## Computed mean nearest-neighbour distance and band gap in crystals that contain phosphorus

Calculations with PW91 in Quantum ESPRESSO 7.5 give the mean nearest-neighbour distance and band gap of the 14 crystals that contain phosphorus listed here.

```
crystal    structure  mean nearest-neighbour distance (Å)  band gap (eV)
Mg2CdAsP        Pmm2                                 2.66          0.000
Zn2PbSbP        P4mm                                 2.72          0.000
Na2InAgP2      P-4m2                                 2.79          0.000
Na2LiInP2      P-4m2                                 2.74          0.405
InP         wurtzite                                 2.58          0.448
Na2InCuP2      P-4m2                                 2.73          0.000
Na6BiP         P-6m2                                 2.99          0.000
AlInAsP         Pmm2                                 2.48          0.882
Al4GaP5        I-4m2                                 2.38          1.629
Al2SbP         P-4m2                                 2.49          0.647
Ga2AsP         P-4m2                                 2.42          0.773
GaInP2          P3m1                                 2.44          0.451
BaLiP          P-6m2                                 2.83          0.737
AlInP2         P-4m2                                 2.44          1.534
```

The mean nearest-neighbour distance ranges from 2.38 Å for Al4GaP5 to 2.99 Å for Na6BiP. As a rule, a larger band gap goes with a smaller mean nearest-neighbour distance, though the pattern is not strict. The trend does not hold everywhere. Compared with Mg2CdAsP, BaLiP has a larger band gap (0.737 eV against 0.000 eV), but its mean nearest-neighbour distance is larger (2.83 Å against 2.66 Å).